Below are the gap between filled and empty levels and maximum atomic spin moment of 10 point defects in crystals that contain magnesium, as calculated using optB88-vdW in VASP 6.6.1. Structural relaxation was carried out separately, with r2SCAN, prior to these calculations.

| crystal | crystal structure | defect | gap between filled and empty levels (eV) | max. spin moment of an atom (μB) |
|---|---|---|---|---|
| MgZnO2 | R3m | Zn vacancy, cell of 27 atoms | 0.000 | 0.26 |
| MgSiAs2 | I-42d | Ge-doped, cell of 32 atoms | 0.146 | 0.24 |
| MgSe | zinc blende | W-doped, cell of 54 atoms | 0.000 | 2.47 |
| MgO | rock salt | Pt-doped, cell of 54 atoms | 0.855 | 1.26 |
| MgMnTeO6 | P312 | Te interstitial, cell of 28 atoms | 0.127 | 2.39 |
| Ca2Mg4AsN3 | Cm | La-doped, cell of 30 atoms | 0.000 | 0.10 |
| Mg2CdSe3 | Cc | 5.56% As | 0.042 | 0.28 |
| MgSiAs2O8 | Amm2 | H interstitial, cell of 25 atoms | 0.105 | 0.21 |
| KMgScN2 | P-4m2 | Mg vacancy, cell of 39 atoms | 0.000 | 0.20 |
| MgGeAs2 | I-42d | Ta-doped, cell of 32 atoms | 0.000 | 0.45 |

No clear trend links maximum atomic spin moment with gap between filled and empty levels across these crystals. Of the crystals listed, W-doped MgSe has the largest maximum atomic spin moment (2.47 μB) and La-doped Ca2Mg4AsN3 the smallest (0.10 μB).